# Crystals of space group Cmce compared by maximum atomic spin moment and band gap on the k-point mesh

These 8 crystals of space group Cmce are listed with their maximum atomic spin moment and band gap on the k-point mesh, which we calculated with PBE+U in VASP 6.6.1. A gap below 0.1 eV counts as zero. The mean atomic mass is not a calculated result. It follows directly from the formula.

```
crystal     mean atomic mass (u)  max. spin moment of an atom (μB)  gap on the k-point mesh (eV)
Mg4Cr2O7                   24.09                              2.89                          2.65
La2NiO4                    57.22                              1.72                          2.85
Sr2Sc2CoO6                 38.19                              2.57                          0.00
Gd2Cd3Bi4                 165.29                              7.00                          0.00
Eu2Pd5Sn4                 119.17                              6.75                          0.00
Ca4Cr2O7                   28.95                              2.90                          1.68
RbBaNiO3                   54.91                              1.97                          1.92
Sr4Cr2O7                   43.57                              2.90                          1.46
```

Crystals with a larger maximum atomic spin moment tend to have a smaller band gap on the k-point mesh, though not in every case. Ca4Cr2O7 breaks this: its maximum atomic spin moment is larger than that of Sr2Sc2CoO6, 2.90 μB against 2.57 μB, yet its band gap on the k-point mesh is larger, 1.68 eV against 0.00 eV. Looking at maximum atomic spin moment, the range runs from 1.72 μB for La2NiO4 up to 7.00 μB for Gd2Cd3Bi4. Mg4Cr2O7 and Sr4Cr2O7 have nearly the same maximum atomic spin moment, 2.89 μB and 2.90 μB, but clearly different band gaps on the k-point mesh, 2.65 eV and 1.46 eV.